For 12 crystals that contain molybdenum, shear modulus, elastic constant C44 and maximum zone-centre phonon frequency without LO shift were calculated with MACE-MPA-0, using MACE 0.3.16. The table gives the results.

| crystal | structure | shear modulus (GPa) | C44 (GPa) | max. phonon at Γ, no LO shift (cm⁻¹) |
|---|---|---|---|---|
| TiMo3 | Pm-3n | 32.20 | 10 | 205.09 |
| VMoAs2 | P-6m2 | 48.55 | 40 | 235.53 |
| HfTi2MoN4 | P4/mmm | 102.25 | 61 | 527.00 |
| V2FeMo | Heusler | 89.40 | 76 | 256.41 |
| TaNiWMo | F-43m | 43.16 | 78 | 187.31 |
| HfW2Mo3C6 | P3m1 | 147.29 | 105 | 650.38 |
| CoMoGe | P-62m | 70.66 | 105 | 264.82 |
| Co4WMo | F-43m | 101.67 | 105 | 325.43 |
| Co6WMo | P-6m2 | 135.29 | 109 | 250.82 |
| TaMo3C4 | Pm-3m | 152.32 | 116 | 395.58 |
| HfMo5N6 | P-31m | 170.45 | 172 | 622.83 |
| CrW2MoN4 | P-3m1 | 185.92 | 183 | 622.47 |

Sorting by maximum zone-centre phonon frequency without LO shift brings out a trend. A higher maximum zone-centre phonon frequency without LO shift generally means a higher shear modulus. The tendency does not always hold. For HfW2Mo3C6, the maximum zone-centre phonon frequency without LO shift is higher than for CrW2MoN4 (650.38 cm⁻¹ against 622.47 cm⁻¹), and still its shear modulus is lower (147.29 GPa against 185.92 GPa). Also against the tendency: CoMoGe has a higher maximum zone-centre phonon frequency without LO shift than Co6WMo (264.82 cm⁻¹ and 250.82 cm⁻¹), while its shear modulus is lower (70.66 GPa and 135.29 GPa).